This table records the distance to the site's neighbours and change in volume per atom calculated for 13 point defects in crystals that contain copper. UPET 0.3.1 was used with PET-OMat-S throughout.

```
crystal      crystal structure                      defect  mean distance to neighbours (Å)  change in volume (%)
BaGa4Cu3                P4/mmm                    16.7% Co                           2.4793                -1.996
Cu5AgSn2                  Pmm2                    12.5% Ga                           2.7633                -1.423
CuAsS                     Pnma                     12.5% P                           2.3203                -1.313
CuAu                    P4/mmm  Co-doped, cell of 32 atoms                           2.7645                -0.068
Al2CoCu                 P4/mmm  Zn-doped, cell of 32 atoms                           2.7030                 0.028
Al7CuRu8                I4/mmm  Zn-doped, cell of 32 atoms                           2.6089                 0.126
Ni4CuAuSn2                R-3m                    6.25% Fe                           2.7851                 0.219
CdCuAgSnSe4                I-4  Cl-doped, cell of 40 atoms                           2.7652                 0.474
Ni2Cu2N                 P4/mmm                    12.5% Al                           1.9707                 0.648
GaCuSe2                  I-42d                      10% Pt                           2.4850                 0.771
AlGaCu2S4                I-42m                      10% Zn                           2.3485                 0.801
Cu                         fcc                    6.25% Ag                           2.6292                 3.377
CdCu2GeS4               Pmn2_1                    12.5% Br                           2.7563                 5.843
```

The changes in volume per atom did not follow the distances to the site's neighbours in any clear way. A mean distance to the site's neighbours of 2.7712 Å was found for the 3 crystals that contain tin, compared with 2.5066 Å for the remaining ones. Co-doped CuAu and CdCu2GeS4 with 12.5% Br had nearly the same distance to the site's neighbours, 2.7645 Å and 2.7563 Å, but clearly different changes in volume per atom, -0.068 % and 5.843 %. The distance to the site's neighbours ranged from 1.9707 Å for Ni2Cu2N with 12.5% Al to 2.7851 Å for Ni4CuAuSn2 with 6.25% Fe.